## Computed band gaps of crystals of space group P6_222

Below are band gaps of 6 crystals of space group P6_222, calculated with LDA using Quantum ESPRESSO 7.5. Before these calculations, all structures had been relaxed with PBE. Mean atomic masses come straight from the formulas, not from the calculations.

```
crystal  band gap (eV)  mean atomic mass (u)
LaAl2B           0.000                 50.92
SnO2             1.675                 50.24
GeO2             2.889                 34.88
TaSi2            0.000                 79.04
NbSi2            0.000                 49.69
SiO2             5.314                 20.03
```

On the whole, band gap runs against mean atomic mass: where the mean atomic mass is higher, the band gap tends to be smaller. The trend does not hold for SnO2 and NbSi2. Although the mean atomic mass of SnO2 is higher (50.24 u versus 49.69 u), its band gap is larger (1.675 eV versus 0.000 eV).